### Basal-plane lattice thermal conductivity at 300 K and minimum optical phonon frequency of crystals that contain cadmium

This table gathers 9 crystals that contain cadmium and gives the basal-plane lattice thermal conductivity at 300 K and minimum optical phonon frequency of each, as PBEsol predicts them in VASP 6.6.1.

```
crystal      structure  basal-plane lattice thermal conductivity at 300 K (W/(m K))  min. optical phonon at Γ (cm⁻¹)
Mg2CdO3         I4/mmm                                                          6.9                            131.9
MgCd2Se3         I-4m2                                                          5.9                             41.4
Mg2ZnCd2Te5        R3m                                                          4.7                             20.2
CdAs2O6          P-31m                                                         13.0                            133.5
Mg2Cd2TeS3         R3m                                                          5.2                             22.9
MgCd2S3           P3m1                                                         11.2                             38.7
Cd3HgTe4          P3m1                                                          2.3                             18.9
Cd3HgS4          P-4m2                                                          3.0                             30.3
MgCdS2           I-42d                                                          7.7                             63.2
```

Crystals with a higher minimum optical phonon frequency mostly have a higher basal-plane lattice thermal conductivity at 300 K as well. With a minimum optical phonon frequency of 131.9 cm⁻¹, Mg2CdO3 outranks MgCd2S3 at 38.7 cm⁻¹. Its basal-plane lattice thermal conductivity at 300 K, however, comes out lower: 6.9 W/(m K) for Mg2CdO3 against 11.2 W/(m K) for MgCd2S3. Among the crystals, 3 contain tellurium. Their mean minimum optical phonon frequency is 20.7 cm⁻¹, against 73.2 cm⁻¹ for all the others. No crystal here has a minimum optical phonon frequency above that of CdAs2O6, 133.5 cm⁻¹, and none falls below that of Cd3HgTe4, 18.9 cm⁻¹.